**Minimum direct gap and ionisation energy: results for films that contain aluminium**

This table covers 12 films that contain aluminium. Listed are minimum direct gap and ionisation energy, calculated at the PBE level with ABINIT 10.8.3.

| crystal | crystal structure | film | minimum direct gap (eV) | ionisation energy (eV) |
|---|---|---|---|---|
| Al2Ga3P5(11-20) | R3m | 5.8 Å | 0.59 | 5.545 |
| AlGa2P3(11-20) | P3m1 | 5.8 Å | 0.70 | 5.531 |
| AlBN2(11-20) | R3m | 4.3 Å | 1.05 | 4.788 |
| AlGa3As2P2(010) | Cm | 8.0 Å | 1.60 | 5.256 |
| Al4C3(10-11) | R-3m | 5.8 Å | 1.68 | 4.273 |
| Al2Ga3As3P2(11-20) | R3m | 4.0 Å | 1.93 | 5.491 |
| AlGa3AsP3(010) | Cm | 3.9 Å | 2.04 | 5.610 |
| GaAl3N4(010) | Cm | 7.9 Å | 2.38 | 5.676 |
| AlB2N3(100) | I-4m2 | 5.4 Å | 2.90 | 5.723 |
| AlH3(11-20) | R-3c | 4.5 Å | 3.09 | 6.422 |
| Al2O3(110) | C2/m | 8.6 Å | 3.25 | 6.419 |
| LiAlO2(001) | P4_12_12 | 6.3 Å | 3.82 | 6.314 |

Of all entries, AlH3(11-20) shows the highest ionisation energy and Al4C3(10-11) the lowest: 6.422 eV against 4.273 eV. The table shows a tendency for minimum direct gap to be larger where ionisation energy is higher. Compare Al2Ga3P5(11-20) and Al4C3(10-11): Al2Ga3P5(11-20) has the higher ionisation energy (5.545 eV, 4.273 eV), yet its minimum direct gap of 0.59 eV is smaller than that of Al4C3(10-11), 1.68 eV. AlGa2P3(11-20) and AlGa3As2P2(010) also break the tendency. AlGa2P3(11-20) has the higher ionisation energy of the two, 5.531 eV against 5.256 eV, but its minimum direct gap of 0.70 eV is smaller than the 1.60 eV of AlGa3As2P2(010).